# A table of mean nearest-neighbour distance and density for crystals of space group P3m1 that contain carbon

The table lists the mean nearest-neighbour distance and density of 18 crystals of space group P3m1 that contain carbon, calculated with r2SCAN in GPAW.

```
crystal	mean nearest-neighbour distance (Å)	density (g/cm³)
GeSn2Pb4C	2.5842	7.597
Zr2HfSiC4	2.0595	6.150
Ge11C	2.3390	5.315
Si3Sn2C	2.2188	4.412
Ge5C	2.2282	5.396
GeSn4C	2.4250	5.868
TaNbCN	2.2365	11.188
TaNbC	2.1907	11.341
Nb5MoAs3C3	2.3323	8.039
ZrNb5CN5	2.2006	8.074
HfTi2SiC4	1.9888	5.566
Ge2PbC3	1.9059	7.484
ZrNb3Al2C2	2.3703	6.145
Si2Ge2SnC	2.2179	4.683
Zr3Mo3C2N4	2.2315	7.782
HfSi5C6	1.9144	4.800
V4CN3	1.8844	4.935
Ti3Al2Mo3C4	2.2235	5.959
```

The density does not follow the mean nearest-neighbour distance in any clear way for these crystals. A similar mean nearest-neighbour distance does not mean a similar density here: Ge5C and TaNbCN have 2.2282 Å and 2.2365 Å, but 5.396 g/cm³ and 11.188 g/cm³.